Here we look at 10 crystals that contain lutetium. For each one, the table gives the mean nearest-neighbour distance and formation energy as calculated with PBE+D3(BJ) using CP2K 2026.2.

```
crystal    structure  mean nearest-neighbour distance (Å)  formation energy (eV/atom)
Lu2AlGaO6       C2/m                                 1.99                       -2.94
Lu2HgS4       spinel                                 2.59                       -1.68
CsLuS2O8        C2/m                                 1.70                       -2.08
CsLuC2O6        C2/c                                 1.56                       -2.15
Lu2MgS4       spinel                                 2.53                       -2.03
KLuSn2O6      P4/mmm                                 2.18                       -1.90
NaLuBiI       P4/mmm                                 3.08                       -1.00
LaLuO3          P3m1                                 2.29                       -3.45
LuAl2GaO6         R3                                 1.94                       -2.82
Lu4MgHgS8      F-43m                                 2.56                       -1.86
```

Next, compare formation energy and mean nearest-neighbour distance. In this table, a higher formation energy usually goes along with a larger mean nearest-neighbour distance. Not every pair follows it. Compare CsLuS2O8 and LaLuO3: the formation energy of CsLuS2O8 is -2.08 eV/atom, that of LaLuO3 is -3.45 eV/atom, but for the mean nearest-neighbour distance we find 1.70 Å for CsLuS2O8 and 2.29 Å for LaLuO3, so the mean nearest-neighbour distance of CsLuS2O8 is smaller.